### Minimum direct gaps for a set of crystals of space group P6_3mc

Listed below are 17 crystals of space group P6_3mc together with their minimum direct gaps, as calculated in VASP 6.6.1 at the LAK level. The geometries used here come from an earlier relaxation with PBEsol. The mean atomic mass in the table is not a calculated result. It follows directly from the chemical formula.

| crystal | minimum direct gap (eV) | mean atomic mass (u) |
|---|---|---|
| Ga3As2P | 1.54 | 65 |
| ZnTe | 2.18 | 96 |
| ZnO | 1.42 | 41 |
| Ca2GeO4 | 3.45 | 31 |
| TiC | 0.64 | 30 |
| MgZn2O3 | 2.08 | 34 |
| ZnSe | 2.45 | 72 |
| Cd2SeS | 1.57 | 84 |
| MgTe | 3.42 | 76 |
| ZrSiO4 | 4.97 | 31 |
| Al3As2P | 2.67 | 44 |
| NbGaC2 | 0.82 | 47 |
| ZrC | 1.19 | 52 |
| ZnS | 3.33 | 49 |
| In3As2P | 0.89 | 88 |
| HfSiC2 | 1.63 | 58 |
| SiC | 3.98 | 20 |

Knowing the minimum direct gap of a crystal here tells us little about its mean atomic mass.